Listed below are 9 films that contain tungsten together with their density of states near the Fermi level and work function. These quantities were computed at the RPBE level, and VASP was used for all calculations. Prior to these calculations, all structures were relaxed at the PBE level.

\begin{tabular}{lrrrr}
\hline
crystal & crystal structure & film & DOS within 0.2 eV of the Fermi level (states/eV per atom) & work function (eV) \\
\hline
CuWSi(0001) & – & 9 Å, Cu at the surface & 0.72 & 4.70 \\
Al5W2(11-20) & – & 10 Å, W at the surface & 0.60 & 4.46 \\
NbW2(010) & Cmmm & 9.1 Å & 0.78 & 4.46 \\
TaNbWC3(010) & Imm2 & 6.7 Å & 0.50 & 3.58 \\
TiWN2(11-20) & P-3m1 & 8.6 Å & 0.46 & 3.36 \\
VW2Si6(001) & Fmmm & 13.6 Å & 0.56 & 4.18 \\
TaW(010) & Cmmm & 11.6 Å & 0.81 & 4.67 \\
W3Si4Ge2(010) & C2/m & 6.9 Å & 0.67 & 4.22 \\
WSiSn(0001) & – & 9 Å, Sn at the surface & 0.71 & 3.49 \\
\hline
\end{tabular}

In most cases, the work function is larger where the density of states near the Fermi level is higher. A deviation is observed for WSiSn(0001) compared with Al5W2(11-20). Its density of states near the Fermi level is higher (0.71 states/eV per atom against 0.60 states/eV per atom), but its work function (3.49 eV) is smaller than that of Al5W2(11-20) (4.46 eV). A similar density of states near the Fermi level does not imply a similar work function, as shown by CuWSi(0001) (0.72 states/eV per atom, 4.70 eV) and WSiSn(0001) (0.71 states/eV per atom, 3.49 eV).